# Crystals that contain tin, with calculated band gaps

Calculations with GLLB-SC in GPAW gave the band gaps shown here. The table contains 15 crystals that contain tin. These calculations start from structures relaxed with PBE+D3(BJ). The mean atomic mass was taken from the formula, not from the calculations.

```
crystal            band gap (eV)  mean atomic mass (u)
TiSnF8 (Cmmm)              6.636                  31.9
SnO2 (CdI2 type)           4.068                  50.2
MgSnO3 (P4mm)              3.741                  38.2
Sn3SeS5 (Cm)               1.948                  66.2
ZrSnS4 (P3m1)              1.918                  56.4
ZrSn2S6 (P-3m1)            1.908                  57.9
Hf3SnS8 (P-3m1)            1.839                  75.9
ZrHfSnS6 (P3m1)            1.747                  64.5
SnSeS (Pmn2_1)             1.232                  76.6
Sn2Se3S (P3m1)             1.183                  84.4
GeSn3Se4S4 (P3m1)          1.076                  72.7
ZrSnSe3S (P3m1)            1.067                  79.8
HfSn3Se4S4 (Pm)            0.866                  81.6
PtSnSe2S2 (P2/m)           0.520                  89.3
HfSn2Se6 (C2/m)            0.512                  98.9
```

The largest value of the band gap is 6.636 eV, for TiSnF8. The smallest is 0.512 eV, for HfSn2Se6. As a rule, a higher mean atomic mass comes with a smaller band gap. The trend is clear but not strict. Against the trend, the band gap of Sn3SeS5 is larger than that of ZrSn2S6, at 1.948 eV against 1.908 eV. This holds although the mean atomic mass of Sn3SeS5 is higher, at 66.2 u against 57.9 u. SnSeS and GeSn3Se4S4 form one more exception. With 76.6 u, SnSeS has a higher mean atomic mass than GeSn3Se4S4 with 72.7 u. Even so, SnSeS has a larger band gap, at 1.232 eV against 1.076 eV. A mean band gap of 1.391 eV holds for the 11 crystals that contain sulfur. The remaining crystals give a mean of 3.739 eV.